The table lists defect formation energy, maximum shift of a host atom and outward shift of the neighbours for 12 tantalum vacancies in crystals that contain oxygen. We compute every value with PET-OMat-S, running UPET.

| crystal | crystal structure | defect | defect formation energy (eV) | max. shift of a host atom (Å) | mean outward shift of neighbours (Å) |
|---|---|---|---|---|---|
| LiTa2AgO6 | R3 | Ta vacancy (site 2 of 2), cell of 39 atoms | 13.0 | 1.2 | 0.2 |
| BaTaO3 | cubic perovskite | Ta vacancy, cell of 34 atoms | -0.6 | 0.2 | 0.2 |
| NaLiTa2O6 | R3 | Ta vacancy (site 1 of 2), cell of 39 atoms | 17.0 | 0.8 | -0.2 |
| SrTaO3 | cubic perovskite | Ta vacancy, cell of 39 atoms | -0.1 | 0.3 | 0.1 |
| Li2TaNbO6 | R3 | Ta vacancy, cell of 39 atoms | 17.3 | 0.6 | 0.3 |
| KTaO3 | cubic perovskite | Ta vacancy, cell of 34 atoms | 17.6 | 0.2 | 0.2 |
| BaLi2Ta2O7 | I4/mmm | Ta vacancy, cell of 23 atoms | 17.2 | 0.4 | 0.1 |
| MgTaNbO6 | P4_2nm | Ta vacancy, cell of 35 atoms | 17.0 | 0.7 | 0.2 |
| TaAgO3 | R-3c | Ta vacancy, cell of 39 atoms | 12.8 | 1.0 | 0.2 |
| YScTa2O8 | P2 | Ta vacancy (site 2 of 2), cell of 23 atoms | 17.2 | 0.7 | 0.3 |
| YTaO4 | P2/c | Ta vacancy, cell of 23 atoms | 17.1 | 0.3 | 0.2 |
| LiTaO3 | R-3 | Ta vacancy, cell of 39 atoms | 16.2 | 0.7 | 0.3 |

Knowing the defect formation energy of a crystal here tells us little about its outward shift of the neighbours. For the Ta vacancy in NaLiTa2O6 we find a defect formation energy of 17.0 eV and an outward shift of the neighbours of -0.2 Å. For the Ta vacancy in Li2TaNbO6 the defect formation energy is about the same, 17.3 eV, but the outward shift of the neighbours is clearly different, 0.3 Å. Of all these crystals, the Ta vacancy in BaTaO3 shows the lowest defect formation energy at -0.6 eV, while the Ta vacancy in KTaO3 reaches 17.6 eV, the highest defect formation energy here.